### The minimum direct gaps of selected crystals of three elements, as calculated

For 9 crystals of three elements, we report the minimum direct gaps as obtained from calculations with PBE0@PBE, run in GPAW 26.7.0. The crystal structures used here had already been relaxed with PBEsol before these calculations were run. Unlike the other columns, the mean atomic mass is not calculated in these runs. It is derived from the formula alone.

| crystal | structure | minimum direct gap (eV) | mean atomic mass (u) |
|---|---|---|---|
| NaBrO3 | P2_13 | 6.93 | 30.2 |
| Zn2Sn3O8 | C2/m | 3.95 | 47.3 |
| AlInP2 | P-4m2 | 3.16 | 50.9 |
| MgCd2S3 | Imm2 | 3.45 | 57.6 |
| Ga5SbAs4 | Imm2 | 1.31 | 77.0 |
| CdZnS2 | Cm | 3.31 | 60.5 |
| Li2Zn3Te4 | P-43m | 2.99 | 80.0 |
| CsMgCl3 | P6_3/mmc | 7.53 | 52.7 |
| GeSn3O8 | P2/m | 3.41 | 46.4 |

Among the crystals listed, the largest minimum direct gap belongs to CsMgCl3 (7.53 eV) and the smallest minimum direct gap to Ga5SbAs4 (1.31 eV). As a rule, though not without exceptions, the crystals whose mean atomic mass is higher are those whose minimum direct gap is smaller. One departure from this trend is CsMgCl3: its mean atomic mass of 52.7 u is higher than that of GeSn3O8 (46.4 u), yet its minimum direct gap, 7.53 eV, is larger than the 3.41 eV of GeSn3O8.